# Band gap, lattice parameter a and formation energy across crystals of space group I-4m2 that contain phosphorus

The numbers below are calculated, not measured: band gap, lattice parameter a and formation energy for 9 crystals of space group I-4m2 that contain phosphorus, obtained with PBE+D3 in CP2K. The mean atomic mass is listed for reference. It is fixed by the composition, not computed.

```json
[
  {"crystal": "GaIn2P3", "band gap (eV)": 0.664, "mean atomic mass (u)": 65.38, "a (Å)": 4.080, "formation energy (eV/atom)": -0.3056},
  {"crystal": "Al2InP2N", "band gap (eV)": 0.283, "mean atomic mass (u)": 40.79, "a (Å)": 3.743, "formation energy (eV/atom)": -0.4976},
  {"crystal": "In2BP3", "band gap (eV)": 0.291, "mean atomic mass (u)": 55.56, "a (Å)": 3.771, "formation energy (eV/atom)": 0.0160},
  {"crystal": "Al3Ga4As6P", "band gap (eV)": 0.920, "mean atomic mass (u)": 60.02, "a (Å)": 4.023, "formation energy (eV/atom)": -0.4465},
  {"crystal": "AlIn2P3", "band gap (eV)": 1.203, "mean atomic mass (u)": 58.26, "a (Å)": 4.081, "formation energy (eV/atom)": -0.3787},
  {"crystal": "Al2SbP2N", "band gap (eV)": 0.000, "mean atomic mass (u)": 41.95, "a (Å)": 3.676, "formation energy (eV/atom)": -0.2621},
  {"crystal": "Al2GaP2N", "band gap (eV)": 0.378, "mean atomic mass (u)": 33.27, "a (Å)": 3.644, "formation energy (eV/atom)": -0.6359},
  {"crystal": "AlGa2As2P", "band gap (eV)": 1.155, "mean atomic mass (u)": 57.87, "a (Å)": 3.989, "formation energy (eV/atom)": -0.4372},
  {"crystal": "Al2GaAs2P", "band gap (eV)": 1.343, "mean atomic mass (u)": 50.75, "a (Å)": 3.991, "formation energy (eV/atom)": -0.5019}
]
```

Lattice parameter a and mean atomic mass broadly move in the same direction in this set: a larger lattice parameter a tends to come with a higher mean atomic mass. For Al2InP2N and Al2SbP2N, the lattice parameter a is 3.743 Å and 3.676 Å, and the mean atomic mass is 40.79 u and 41.95 u. Here the crystal with the larger lattice parameter a has the lower mean atomic mass, against the tendency. The 3 crystals that contain nitrogen have a mean lattice parameter a of 3.688 Å, and the rest have a mean of 3.989 Å. The largest lattice parameter a in the table belongs to AlIn2P3 (4.081 Å). The smallest belongs to Al2GaP2N (3.644 Å).